Calculated formation energy, minimum direct gap, density and mean nearest-neighbour distance of crystals that contain silicon

This table holds 11 crystals that contain silicon. Its columns give the formation energy, minimum direct gap, density and mean nearest-neighbour distance. All values came from LDA calculations in CP2K.

| crystal | structure | formation energy (eV/atom) | minimum direct gap (eV) | density (g/cm³) | mean nearest-neighbour distance (Å) |
|---|---|---|---|---|---|
| Si11Ge | P3m1 | 0.00 | 1.4 | 2.68 | 2.33 |
| SiGe5N8 | Pm | -0.64 | 3.1 | 5.14 | 1.79 |
| Si3Ge | R3m | 0.01 | 1.2 | 3.25 | 2.34 |
| TiSi3O8 | P3m1 | -3.00 | 4.4 | 1.97 | 1.62 |
| Si2GeC | I-42d | 0.12 | 0.5 | 4.05 | 2.03 |
| Si2CO2 | I-4m2 | -1.72 | 2.7 | 3.24 | 1.70 |
| MgSiAs2 | Pna2_1 | -0.29 | 1.7 | 3.65 | 2.39 |
| ZnSiO3 | R32 | -2.38 | 3.9 | 5.41 | 1.82 |
| Si5Sn3 | P-43m | 0.13 | 0.6 | 4.27 | 2.44 |
| Si5Ge2PbC4 | R3 | 0.36 | 0.7 | 5.31 | 2.00 |
| Si2Sn | Cm | 0.11 | 0.7 | 4.11 | 2.40 |

The highest formation energy belonged to Si5Ge2PbC4. It came to 0.36 eV/atom. The lowest belonged to TiSi3O8, at -3.00 eV/atom. We saw a tendency in the table. Where the formation energy was higher, the minimum direct gap was mostly smaller. Si5Ge2PbC4 went against this. Its formation energy was higher than that of Si2GeC (0.36 eV/atom against 0.12 eV/atom). Yet its minimum direct gap was larger: 0.7 eV against 0.5 eV.

With LDA, volumes tend to be a little too small. So densities tend to be a little too high.